**Defect formation energy and maximum shift of a host atom for nitrogen interstitials in crystals that contain cobalt**

The table below covers 7 nitrogen interstitials in crystals that contain cobalt. For each one it gives the defect formation energy and maximum shift of a host atom as I computed them with MACE-MPA-0 in MACE.

```
crystal,crystal structure,defect,defect formation energy (eV),max. shift of a host atom (Å)
CoSi,P2_13,"N interstitial, cell of 33 atoms",2.24,0.3
Co3W,P6_3/mmc,"N interstitial, cell of 25 atoms",0.75,0.2
CoNi3Si8,Cmmm,"N interstitial, cell of 25 atoms",0.99,0.4
MnCoNi6,P4/mmm,"N interstitial, cell of 33 atoms",0.38,0.1
TiCoGe,P-62m,"N interstitial, cell of 28 atoms",0.67,0.3
Co,fcc,"N interstitial, cell of 28 atoms",0.73,0.1
Co3PdSi8,Cmmm,"N interstitial, cell of 25 atoms",0.37,0.5
```

Averaged over the 3 crystals that contain silicon, the maximum shift of a host atom is 0.4 Å. For the rest it is 0.2 Å. I can't see any clear relation between the maximum shift of a host atom and the defect formation energy in this table.